Computed degree of spin polarisation near the Fermi level, Fermi velocity, density of states near the Fermi level and net spin moment per atom of crystals that contain manganese

Below are r2SCAN values of degree of spin polarisation near the Fermi level, Fermi velocity, density of states near the Fermi level and net spin moment per atom for 8 crystals that contain manganese, obtained with VASP. All crystal structures had been relaxed with PBE prior to these calculations.

| crystal | structure | degree of spin polarisation (%) | mean Fermi velocity (×10⁵ m/s) | DOS within 0.2 eV of the Fermi level (states/eV per atom) | net moment per atom (μB) |
|---|---|---|---|---|---|
| MnAl2Ag | P4/mmm | 1 | 5.858 | 0.36 | 0.68 |
| MnAl2Cu | P4/mmm | 17 | 5.399 | 0.38 | 0.69 |
| MnNiAs2 | P-3m1 | 19 | 5.578 | 0.54 | 0.68 |
| MnFe2Co | P4mm | 22 | 2.790 | 0.89 | 2.52 |
| MnCrSb2 | P-3m1 | 23 | 5.684 | 0.41 | 1.67 |
| MnFeCo2 | P2/m | 40 | 4.499 | 0.48 | 2.44 |
| MnAl | P4/mmm | 48 | 4.896 | 0.51 | 1.31 |
| MnNi2Au | Pmm2 | 59 | 3.223 | 0.70 | 1.33 |

Where the net spin moment per atom is larger, the Fermi velocity is usually lower. Counter to this, the Fermi velocity of MnCrSb2 (5.684 ×10⁵ m/s) is higher than that of MnAl2Cu (5.399 ×10⁵ m/s), although MnCrSb2 has the larger net spin moment per atom (1.67 μB against 0.69 μB).